### Table of density of states near the Fermi level and work function: films with (001) faces

Below are the density of states near the Fermi level and work function of 13 films with (001) faces, as calculated using PBE in Quantum ESPRESSO.

| crystal | crystal structure | film | DOS within 0.2 eV of the Fermi level (states/eV per atom) | work function (eV) |
|---|---|---|---|---|
| YO(001) | rock salt | 7.2 Å | 0.44 | 2.70 |
| Na3HgPb2(001) | – | 8 Å, Pb at the surface | 0.40 | 3.36 |
| Ta2NbC3(001) | – | 13 Å, Nb at the surface | 0.30 | 3.59 |
| HfP(001) | rock salt | 10.5 Å | 0.58 | 3.63 |
| Mo(001) | bcc | 12.6 Å | 0.86 | 3.83 |
| Hf2Cu(001) | I4/mmm | 11.2 Å | 1.82 | 3.97 |
| LuBi(001) | – | 12 Å, Bi at the surface | 0.13 | 4.04 |
| In2Ni3Bi2(001) | C2/m | 10.4 Å | 0.68 | 4.18 |
| Tc(001) | fcc | 3.9 Å | 1.28 | 4.22 |
| TiVSi4(001) | P2/c | 6.1 Å | 0.64 | 4.28 |
| NiO(001) | – | 8 Å, Ni at the surface | 0.58 | 4.46 |
| PdGe(001) | – | 10 Å, Ge at the surface | 0.52 | 4.52 |
| ScBN2(001) | C2/m | 4.9 Å | 0.15 | 4.52 |

The highest density of states near the Fermi level belongs to Hf2Cu(001) (1.82 states/eV per atom) and the lowest to LuBi(001) (0.13 states/eV per atom). In this table there is no clear relationship between work function and density of states near the Fermi level. Hf2Cu(001) and LuBi(001) have nearly the same work function (3.97 eV and 4.04 eV) but clearly different densities of states near the Fermi level (1.82 states/eV per atom and 0.13 states/eV per atom).